### Minimum direct gap and effective hole mass in a set of crystals that contain antimony

The minimum direct gap and effective hole mass tabulated here were calculated for 12 crystals that contain antimony. The calculations used GLLB-SC and were run in GPAW. The crystal structures were relaxed beforehand with rev-vdW-DF2, a different method from the one used for the values here. Of the quantities tabulated, only the mean atomic mass is obtained from the formula rather than calculated.

| crystal | minimum direct gap (eV) | mean atomic mass (u) | hole mass (mₑ) |
|---|---|---|---|
| BSbN2 (P-3m1) | 3.0 | 40.15 | 0.6 |
| GeBi3SbS7 (P3m1) | 1.2 | 87.15 | 0.5 |
| GeBi2Sb2S7 (P-3m1) | 1.0 | 79.88 | 0.4 |
| Ge2SbAsS5 (P3m1) | 0.8 | 55.80 | 1.0 |
| GeBiSbTe4 (R3m) | 0.7 | 130.54 | 0.1 |
| PbBi2Sb2Te7 (P3m1) | 0.5 | 146.82 | 0.1 |
| Ge2BiSb3Se8 (Cm) | 0.5 | 96.52 | 0.3 |
| SnBi2Sb2Te7 (P3m1) | 0.4 | 139.45 | 0.1 |
| Ge2Sb4Te7Se (Cm) | 0.4 | 114.61 | 0.3 |
| GeBi2Sb2Se7 (P-3m1) | 0.4 | 107.24 | 0.2 |
| Ge2BiSb3Te8 (Cm) | 0.4 | 124.31 | 0.3 |
| Ge2BiSb3S8 (Cm) | 0.4 | 69.71 | 0.8 |

The effective hole mass and the mean atomic mass broadly move in opposite directions: entries whose effective hole mass is larger mostly have a mean atomic mass that is lower. An exception is Ge2BiSb3Te8 compared with GeBi2Sb2Se7: although the effective hole mass of Ge2BiSb3Te8 is larger (0.3 mₑ against 0.2 mₑ), its mean atomic mass is higher (124.31 u against 107.24 u). A mean effective hole mass of 0.7 mₑ is found for the 4 crystals that contain sulfur, and one of 0.2 mₑ for those that do not.